Calculations with MACE-MPA-0 in MACE provided the lattice parameter c and lattice parameter b of the 8 crystals of space group Fmmm that contain boron listed here.

```
crystal	c (Å)	b (Å)
TaReB	7.984	7.80
FeNiB	7.096	7.06
TiReB	8.019	7.71
NbReB	8.126	7.78
CoNiB	6.965	6.99
FeCoB	7.118	7.04
FePtB	7.671	7.23
MnFeB	7.157	6.99
```

In general, the lattice parameter c is larger where the lattice parameter b is larger. FeNiB and MnFeB run against this tendency. The lattice parameter b is 7.06 Å for FeNiB and 6.99 Å for MnFeB, but the lattice parameter c of FeNiB, 7.096 Å, is smaller than that of MnFeB, 7.157 Å. A mean lattice parameter c of 8.043 Å is found for the 3 crystals that contain rhenium, against 7.201 Å for the remaining ones.